# Crystals of space group F-43m that contain iridium: bulk modulus and elastic constant C11

This table collects calculated bulk modulus and elastic constant C11 for 15 crystals of space group F-43m that contain iridium, obtained with PBEsol in VASP 6.6.1.

```
crystal   bulk modulus (GPa)  C11 (GPa)
Li2CdIr                84.36         89
Li2ZnIr                95.64        110
Li2GaIr               106.13        132
SrTiGaIr              117.65        164
CaHfZnIr              119.26        164
MgZrTlIr              138.39        150
MgZrInIr              142.15        169
MgTiGaIr              161.28        191
TiAlAgIr              185.62        207
TiAlCuIr              195.17        225
TiCu4Ir               203.83        325
TiAlIrW               226.49        299
TiAlIrRu              247.31        444
MnCoIrSi              254.80        327
TaIrWMo               296.28        366
```

Crystals with a higher bulk modulus mostly have a higher elastic constant C11 as well. The tendency does not hold for MgZrTlIr and SrTiGaIr. Although the bulk modulus of MgZrTlIr is higher (138.39 GPa against 117.65 GPa), its elastic constant C11 is lower (150 GPa against 164 GPa). The elastic constant C11 ranges from 89 GPa for Li2CdIr to 444 GPa for TiAlIrRu.